All entries in the table come from MACE-MPA-0 calculations in MACE and give the longitudinal speed of sound, elastic constant C12 and transverse speed of sound of 14 crystals that contain vanadium.

| crystal | structure | longitudinal speed of sound (km/s) | C12 (GPa) | transverse speed of sound (km/s) |
|---|---|---|---|---|
| Hf2VNi | P4/mmm | 4.0 | 83.7 | 2.08 |
| VPtSi | half-Heusler | 5.1 | 173.3 | 2.10 |
| TaVSiC | R3m | 5.2 | 123.7 | 2.33 |
| HfVWC2 | R3m | 5.7 | 166.8 | 2.85 |
| Hf3V2N5 | R-3m | 6.0 | 163.1 | 3.21 |
| Hf4VC5 | I4/mmm | 6.7 | 153.7 | 3.99 |
| V7Fe | I4/mmm | 6.8 | 192.2 | 3.14 |
| VWN2 | P-6m2 | 6.8 | 274.6 | 3.63 |
| VMoN2 | R-3m | 7.0 | 197.8 | 3.42 |
| HfV2CN2 | P3m1 | 7.0 | 175.7 | 3.84 |
| HfV2O6 | P-3m1 | 7.0 | 171.4 | 3.32 |
| V2FeMo | Heusler | 7.0 | 196.8 | 3.35 |
| V2O3 | R-3c | 7.6 | 167.8 | 3.63 |
| VO2 | rutile | 8.5 | 166.8 | 4.38 |

Values of longitudinal speed of sound range from 4.0 km/s for Hf2VNi to 8.5 km/s for VO2. Crystals with a higher longitudinal speed of sound tend to have a higher transverse speed of sound as well. The trend does not hold for HfV2O6 and Hf4VC5, among others: HfV2O6 has the higher longitudinal speed of sound of the two (7.0 km/s against 6.7 km/s) but a lower transverse speed of sound (3.32 km/s against 3.99 km/s). The same kind of exception is seen for V2FeMo relative to VWN2. The longitudinal speed of sound of V2FeMo is higher at 7.0 km/s versus 6.8 km/s, yet its transverse speed of sound of 3.35 km/s is lower than the 3.63 km/s found for VWN2. The 3 crystals that contain oxygen have a mean longitudinal speed of sound of 7.7 km/s, the others one of 6.1 km/s.